Table of maximum atomic spin moment, formation energy and band gap on the k-point mesh for crystals that contain caesium

For this exercise we computed the maximum atomic spin moment, formation energy and band gap on the k-point mesh of 18 crystals that contain caesium with PBE+U, using VASP, and collected the results in the following table. Zero stands for any gap under 0.1 eV.

```
crystal,structure,max. spin moment of an atom (μB),formation energy (eV/atom),gap on the k-point mesh (eV)
Cs2HfNi3F12,R-3m,1.84,-3.042,4.74
Cs4SrFe3F12,R-3m,3.78,-3.012,3.36
Cs2NaMnF6,C2/m,3.82,-2.993,1.60
CsK2MnF6,I4/mmm,3.82,-2.887,1.61
CsLaV2O7,P4/mmm,0.00,-2.754,0.68
CsZn3FeF9,P-6c2,3.79,-2.644,1.95
CsNiBF6,Imma,1.84,-2.595,5.45
Cs2RbGdCl6,Fm-3m,6.85,-2.530,4.91
Cs2CaV2O7,I4/mmm,0.00,-2.417,0.38
Cs2LiVO4,Cmc2_1,0.00,-2.387,4.00
CsFePdF5,Imma,3.79,-2.364,0.80
Cs2VW3O12,Cm,0.98,-2.356,1.55
CsFeGe3O8,C2,4.25,-2.069,3.13
CsLiCrO3,Cmcm,2.04,-2.034,1.14
CsNiW2O8,P-3m1,1.75,-1.869,0.00
CsVSe2O8,P321,1.87,-1.621,1.89
Cs3FeO3,P2_1/c,4.13,-1.583,2.20
Cs2Co2O3,Pnma,2.50,-1.393,1.72
```

The formation energy and the band gap on the k-point mesh do not appear to be related in any clear way for these crystals. For the 10 crystals in the table that contain oxygen, the formation energy averages −2.048 eV/atom. The other crystals have a mean formation energy of −2.758 eV/atom. Of all the crystals here, Cs2Co2O3 has the highest formation energy (−1.393 eV/atom), while Cs2HfNi3F12 has the lowest (−3.042 eV/atom).